The table below lists the bulk modulus, Poisson's ratio and density of 7 crystals that contain tantalum. All values were calculated with PET-OMAD-S in UPET.

```
crystal  structure  bulk modulus (GPa)  Poisson's ratio  density (g/cm³)
Ta2WCN2         Pm               308.8             0.27            14.47
Ta2MoN3      P-6m2               325.7             0.26            13.32
HfTaC2        C2/m               268.4             0.24            13.84
Zr3TaC4      Pm-3m               235.7             0.22             8.57
TaNbW2        Pmmm               224.4             0.37            16.12
TaWMo2        P2/m               249.4             0.34            14.51
TaNbC2          Cm               291.2             0.28            11.25
```

Of all crystals in the table, TaNbW2 has the highest density, at 16.12 g/cm³. The lowest density belongs to Zr3TaC4, at 8.57 g/cm³. As a rule, a higher density goes with a higher Poisson's ratio, though the rule need not hold for every pair.

The tendency does not hold for HfTaC2 and TaNbC2. Although the density is higher for HfTaC2, at 13.84 g/cm³ compared with 11.25 g/cm³, its Poisson's ratio of 0.24 is lower than the 0.28 of TaNbC2. The density hardly separates Ta2WCN2 (14.47 g/cm³) from TaWMo2 (14.51 g/cm³). The Poisson's ratio does, with 0.27 against 0.34. For the 3 crystals that contain tungsten, the mean density is 15.03 g/cm³. It is 11.75 g/cm³ for all other crystals.